# Crystals of four elements: calculated density and formation energy

The table below lists the density and formation energy of 10 crystals of four elements, all of which were calculated with PBEsol in VASP 6.6.1.

```json
[
  {"crystal": "Mg4ZnCdO6 (P1)", "density (g/cm³)": 4.1, "formation energy (eV/atom)": -2.22},
  {"crystal": "Cd2Cu3Se2S3 (R3m)", "density (g/cm³)": 5.3, "formation energy (eV/atom)": -0.28},
  {"crystal": "Ti3PdSi2Ge2 (Pm)", "density (g/cm³)": 6.0, "formation energy (eV/atom)": -0.44},
  {"crystal": "Ti2NbCN2 (Imm2)", "density (g/cm³)": 6.4, "formation energy (eV/atom)": -1.46},
  {"crystal": "Zn2GaIn3O8 (R-3m)", "density (g/cm³)": 6.6, "formation energy (eV/atom)": -1.65},
  {"crystal": "SrTi2PbO6 (Pmm2)", "density (g/cm³)": 6.7, "formation energy (eV/atom)": -2.85},
  {"crystal": "ZrCu2WO6 (R-3)", "density (g/cm³)": 7.4, "formation energy (eV/atom)": -1.97},
  {"crystal": "Zr2TaGe2C (P3m1)", "density (g/cm³)": 7.6, "formation energy (eV/atom)": 0.13},
  {"crystal": "FeCoPb2O6 (Fm-3m)", "density (g/cm³)": 9.4, "formation energy (eV/atom)": -1.09},
  {"crystal": "YAlPt2P (P4/nmm)", "density (g/cm³)": 10.2, "formation energy (eV/atom)": -1.04}
]
```

At the upper end of the formation energy values stands Zr2TaGe2C with 0.13 eV/atom, and at the lower end stands SrTi2PbO6 with −2.85 eV/atom. The values of formation energy give no useful indication of the density within this set of crystals. If only the 5 crystals that contain oxygen are considered, the average formation energy is −1.96 eV/atom, whereas the other crystals give an average of −0.62 eV/atom.